# Calculated maximum gap near the Fermi level and maximum atomic spin moment of point defects in crystals that contain selenium

The table below lists maximum gap near the Fermi level and maximum atomic spin moment for 8 point defects in crystals that contain selenium. All values were calculated at the HSEsol level with VASP 6.6.1. The input structures were relaxed with PBE+D3(BJ) prior to this work.

| crystal | crystal structure | defect | max. gap near the Fermi level (eV) | max. spin moment of an atom (μB) |
|---|---|---|---|---|
| MoSe2 | P6_3/mmc | Fe-doped, −3% biaxial strain in the (0001) plane, cell of 24 atoms | 0.38 | 3.00 |
| Ga3In5Se5S3 | Cm | Se-on-In antisite (site 5 of 5), cell of 32 atoms | 1.11 | 0.37 |
| Mo4SeS7 | P3m1 | 3.57% Br | 0.20 | 0.31 |
| Al2Se2BrCl | Pmm2 | Al vacancy (next to 2 Cl and 4 Se), −1.2% biaxial strain in the (001) plane, cell of 23 atoms | 1.73 | 0.28 |
| Al4SeS3 | P3m1 | P-doped, cell of 32 atoms | 0.60 | 0.24 |
| Al2SeS | P-6m2 | I-doped, cell of 72 atoms | 1.47 | 0.01 |
| Mo2TeSe2S | P3m1 | Se vacancy (site 1 of 2), cell of 23 atoms | 0.36 | 0.01 |
| W3MoTe4Se4 | Cm | Se interstitial, cell of 25 atoms | 0.49 | 0.00 |

In this table the maximum gap near the Fermi level is largest for the Al vacancy in Al2Se2BrCl and smallest for Mo4SeS7 with 3.57% Br, with values of 1.73 eV and 0.20 eV. No clear dependence of the maximum atomic spin moment on the maximum gap near the Fermi level can be read from the table.